### Films with (100) faces, with computed ionisation energy and band gap

Calculations with r2SCAN in VASP 6.6.1 were carried out for 10 films with (100) faces, and the resulting ionisation energy and band gap are tabulated below.

| crystal | crystal structure | film | ionisation energy (eV) | band gap (eV) |
|---|---|---|---|---|
| Si2Ge3Sn(100) | I-4m2 | 8.1 Å, H-capped | 4.474 | 1.07 |
| Au4IN(100) | I-4m2 | 3.6 Å | 4.502 | 0.17 |
| Si3Sn(100) | Pmn2_1 | 10.1 Å, H-capped | 4.761 | 1.21 |
| Al2GaAs3(100) | Imm2 | 12.1 Å | 5.470 | 1.34 |
| ZnCd2Te3(100) | Imm2 | 6.7 Å | 5.487 | 1.98 |
| Ag2HgGeSe4(100) | I-42m | 8.8 Å | 5.824 | 0.66 |
| AlGa2N3(100) | Imm2 | 9.5 Å | 5.921 | 2.37 |
| Al2O3(100) | C2/m | 5.8 Å | 7.306 | 5.17 |
| HfSnO4(100) | Cmmm | 16.9 Å | 7.640 | 1.91 |
| GeO2(100) | rutile | 11.1 Å | 8.805 | 2.80 |

At one end of the range lies Al2O3(100), whose band gap of 5.17 eV is the largest in the table. At the other end lies Au4IN(100), with 0.17 eV. The ionisation energy and the band gap are seen to rise together in most cases, so that crystals with a higher ionisation energy tend to show a larger band gap. An exception to this is found in Ag2HgGeSe4(100) and Si3Sn(100). The ionisation energy of Ag2HgGeSe4(100) is higher (5.824 eV against 4.761 eV), yet its band gap is smaller, at 0.66 eV compared with 1.21 eV. Another case of this kind is found when HfSnO4(100) is compared with AlGa2N3(100). The higher ionisation energy belongs to HfSnO4(100) (7.640 eV versus 5.921 eV), but a band gap of 1.91 eV is obtained for it, which is smaller than the 2.37 eV of AlGa2N3(100). A mean band gap of 3.29 eV is obtained for the 3 crystals that contain oxygen, and one of 1.26 eV for the rest.